Results for crystals that contain sulfur: Young's modulus, elastic constant C12 and maximum zone-centre phonon frequency without LO shift

For 15 crystals that contain sulfur, the table gives the Young's modulus, elastic constant C12 and maximum zone-centre phonon frequency without LO shift as we calculate them with SevenNet-0, using SevenNet.

| crystal | structure | Young's modulus (GPa) | C12 (GPa) | max. phonon at Γ, no LO shift (cm⁻¹) |
|---|---|---|---|---|
| YPbPS | P4/mmm | 79.0 | 72.75 | 205.3 |
| Pb3SeS2 | P-3m1 | 56.2 | 28.07 | 220.6 |
| Hg3TeS2 | P3m1 | 24.7 | 31.02 | 251.0 |
| CaYPS | P4/mmm | 98.4 | 64.59 | 259.3 |
| Ce2ZrS6 | P-3m1 | 54.3 | 66.61 | 263.3 |
| Zr3HfS8 | R-3m | 77.5 | 103.50 | 269.8 |
| Cd5S4O | I-4m2 | 41.7 | 40.46 | 319.6 |
| CaMg2Sn2S5 | I4/mmm | 48.9 | 47.31 | 321.2 |
| Cr2NiS4 | spinel | 76.1 | 70.72 | 362.5 |
| HfZnCu2S4 | I-42m | 50.0 | 66.03 | 365.2 |
| MgAg2SiS4 | I-4 | 37.5 | 46.34 | 437.2 |
| CaHgSO | P6_3mc | 74.0 | 50.83 | 463.1 |
| HfGeSO2 | P4/mmm | 148.9 | 107.61 | 539.2 |
| Ni3SO6 | R3 | 177.2 | 171.48 | 795.7 |
| Rb2PbSeSO6 | R-3m | 25.4 | 23.41 | 862.1 |

The maximum zone-centre phonon frequency without LO shift ranges from 205.3 cm⁻¹ for YPbPS to 862.1 cm⁻¹ for Rb2PbSeSO6. We find no clear link between maximum zone-centre phonon frequency without LO shift and elastic constant C12 here. The 5 crystals that contain oxygen have a mean maximum zone-centre phonon frequency without LO shift of 595.9 cm⁻¹, the others one of 295.5 cm⁻¹.